For 13 aluminium vacancies, the maximum shift of a host atom, outward shift of the neighbours and defect formation energy were calculated with r2SCAN+D3(BJ)-ATM using the unnamed code. The results are tabulated below.

| crystal | crystal structure | defect | max. shift of a host atom (Å) | mean outward shift of neighbours (Å) | defect formation energy (eV) |
|---|---|---|---|---|---|
| Al3Ga2InN6 | Pm | Al vacancy (site 2 of 3), cell of 23 atoms | 0.29 | 0.2 | 8.99 |
| Al2O3 | C2/m | Al vacancy (6-fold site), cell of 29 atoms | 0.37 | 0.2 | 13.49 |
| AlInO3 | R3c | Al vacancy, cell of 39 atoms | 0.38 | 0.2 | 13.26 |
| AlN | wurtzite | Al vacancy, cell of 35 atoms | 0.19 | 0.2 | 9.76 |
| ScAl3O6 | R3 | Al vacancy (site 2 of 3), cell of 39 atoms | 0.25 | 0.2 | 12.78 |
| ScAl3N4 | Pm-3m | Al vacancy, cell of 31 atoms | 0.19 | 0.2 | 7.57 |
| ScAlN2 | C2/m | Al vacancy (site 2 of 2), cell of 23 atoms | 0.18 | 0.2 | 8.36 |
| Al2Ga2SnO8 | C2/m | Al vacancy, cell of 38 atoms | 0.27 | 0.1 | 13.24 |
| YAl2 | cubic Laves | Al vacancy, cell of 47 atoms | 0.03 | 0.0 | 1.49 |
| AlP | wurtzite | Al vacancy, cell of 47 atoms | 0.03 | 0.0 | 4.05 |
| Al8Mo3 | C2/m | Al vacancy (site 1 of 4), cell of 32 atoms | 0.25 | -0.1 | 2.73 |
| AlCu3 | Fm-3m | Al vacancy, cell of 31 atoms | 0.13 | -0.1 | 2.04 |
| Al2In2AsP3 | Amm2 | Al vacancy (next to 2 As and 2 P), cell of 31 atoms | 0.24 | -0.1 | 4.81 |

Where the maximum shift of a host atom was larger, the defect formation energy was usually higher too. An exception appeared between the Al vacancy in Al8Mo3 and the Al vacancy in ScAlN2. The maximum shift of a host atom was 0.25 Å for the Al vacancy in Al8Mo3 and 0.18 Å for the Al vacancy in ScAlN2, but the defect formation energy was 2.73 eV and 8.36 eV, so the defect formation energy of the Al vacancy in Al8Mo3 was lower. The 4 crystals that contain oxygen had a mean maximum shift of a host atom of 0.32 Å. The others had a mean of 0.17 Å.

Defect energies were given for neutral defects, with atoms exchanged against the pure elements.